Crystals that contain tantalum: mean nearest-neighbour distance and formation energy

The table lists the mean nearest-neighbour distance and formation energy of 13 crystals that contain tantalum, calculated with PBE in GPAW.

| crystal | mean nearest-neighbour distance (Å) | formation energy (eV/atom) |
|---|---|---|
| Sr2ScTaO6 (Fm-3m) | 2.18 | -3.1688 |
| Ba2HfTaO6 (P4/mmm) | 2.24 | -3.0609 |
| LiTaO3 (Cmcm) | 1.92 | -2.5393 |
| TaNb3P4 (Pmm2) | 2.54 | -1.0251 |
| TiTaNbC3 (Imm2) | 2.20 | -0.7688 |
| Ta2Nb4C3 (P-3m1) | 2.20 | -0.5959 |
| TaAs2 (C2/m) | 2.62 | -0.4707 |
| HfTa2NbSi4 (Pmm2) | 2.67 | -0.3217 |
| TaNb4C5 (Amm2) | 2.27 | -0.2200 |
| TiTaNb2Co8 (P3m1) | 2.49 | -0.2159 |
| TaCo6W (P-6m2) | 2.50 | -0.1629 |
| TaMo3 (Cmmm) | 2.73 | -0.0673 |
| Ta3Nb3Zn4 (Amm2) | 2.55 | 0.0875 |

The formation energy ranges from -3.1688 eV/atom for Sr2ScTaO6 to 0.0875 eV/atom for Ta3Nb3Zn4. Mean nearest-neighbour distance and formation energy mostly change together, with larger mean nearest-neighbour distances going along with higher formation energies. Compare TaNb3P4 and TaNb4C5. With 2.54 Å, the mean nearest-neighbour distance of TaNb3P4 is larger than the 2.27 Å of TaNb4C5, yet its formation energy, -1.0251 eV/atom, is lower than -0.2200 eV/atom. Ba2HfTaO6 and TaNb4C5 nearly match in mean nearest-neighbour distance (2.24 Å and 2.27 Å), whereas their formation energies stand clearly apart at -3.0609 eV/atom and -0.2200 eV/atom.